The table lists the maximum shift of a host atom, defect formation energy and outward shift of the neighbours of 11 point defects in crystals that contain bismuth, which I calculated with PET-MAD-S 1.6 in UPET 0.3.1.

```
crystal     crystal structure                                             defect  max. shift of a host atom (Å)  defect formation energy (eV)  mean outward shift of neighbours (Å)
Ga2InBi3                 P3m1  Bi-on-Ga antisite (site 2 of 2), cell of 24 atoms                            0.3                         0.666                                  0.25
La4BiSb3                Pm-3m                Bi-on-Sb antisite, cell of 32 atoms                            0.0                         0.463                                  0.03
TlBi2                  P6/mmm                       Bi vacancy, cell of 35 atoms                            0.2                         0.277                                  0.02
Nb3Bi                   Pm-3n                       Nb vacancy, cell of 31 atoms                            0.1                         1.892                                  0.00
Zr2GaBiTe2              P-4m2                       Ga vacancy, cell of 23 atoms                            0.2                         0.090                                 -0.02
Au2Bi             cubic Laves                       Bi vacancy, cell of 23 atoms                            0.2                         0.723                                 -0.07
AgSnBi                   R-3m                Ag-on-Sn antisite, cell of 24 atoms                            0.2                         0.654                                 -0.10
CaZn2BiAs                P3m1         Zn vacancy (4-fold site), cell of 29 atoms                            0.3                         0.594                                 -0.19
Al2BiSb                 P-4m2                       Al vacancy, cell of 31 atoms                            0.4                         2.248                                 -0.28
Al4Bi2SbP                P3m1                        P vacancy, cell of 31 atoms                            0.9                         3.700                                 -0.29
Ga6Bi5Sb                 Pmm2         Ga vacancy (site 4 of 4), cell of 23 atoms                            0.4                         1.344                                 -0.31
```

The maximum shift of a host atom and the outward shift of the neighbours tend to run against each other: a larger maximum shift of a host atom mostly comes with a smaller outward shift of the neighbours. This does not hold for the Bi-on-Ga antisite in Ga2InBi3 and the Nb vacancy in Nb3Bi. With 0.3 Å against 0.1 Å, the Bi-on-Ga antisite in Ga2InBi3 has the larger maximum shift of a host atom, yet its outward shift of the neighbours is larger: 0.25 Å against 0.00 Å.

The pure elements serve as the reference for exchanged atoms, and all defects are neutral.